Crystals of space group Pm that contain germanium: mean nearest-neighbour distance, density of states near the Fermi level, lattice parameter c and lattice parameter b from calculation

For 8 crystals of space group Pm that contain germanium, the mean nearest-neighbour distance, density of states near the Fermi level, lattice parameter c and lattice parameter b were calculated with PBE in CP2K 2026.2, and the table gathers the results.

```
crystal      mean nearest-neighbour distance (Å)  DOS within 0.2 eV of the Fermi level (states/eV per atom)   c (Å)  b (Å)
ZrPt3Si2Ge2                               2.5064                                                       0.51  6.3013   3.79
ZrNiPd2Ge4                                2.4971                                                       0.50  6.3152   3.77
PtRu3Si3Ge                                2.4542                                                       0.49  6.4547   3.10
CoPd3Si2Ge2                               2.4146                                                       0.30  6.2277   3.46
NiIr3Si2Ge2                               2.4086                                                       0.30  6.2028   3.48
CoNi2AgGe4                                2.3983                                                       0.39  6.0465   3.54
CoNi2AuGe4                                2.3977                                                       0.38  6.0444   3.59
CoPtSiGe                                  2.3556                                                       0.26  6.1045   3.48
```

In most rows, density of states near the Fermi level and mean nearest-neighbour distance move together: a higher density of states near the Fermi level usually comes with a larger mean nearest-neighbour distance. The rule does not hold for every pair. CoNi2AgGe4 has a higher density of states near the Fermi level than CoPd3Si2Ge2 (0.39 states/eV per atom against 0.30 states/eV per atom), yet a smaller mean nearest-neighbour distance (2.3983 Å against 2.4146 Å). Averaged over the 4 crystals that contain cobalt, the density of states near the Fermi level comes to 0.33 states/eV per atom. For the others it is 0.45 states/eV per atom.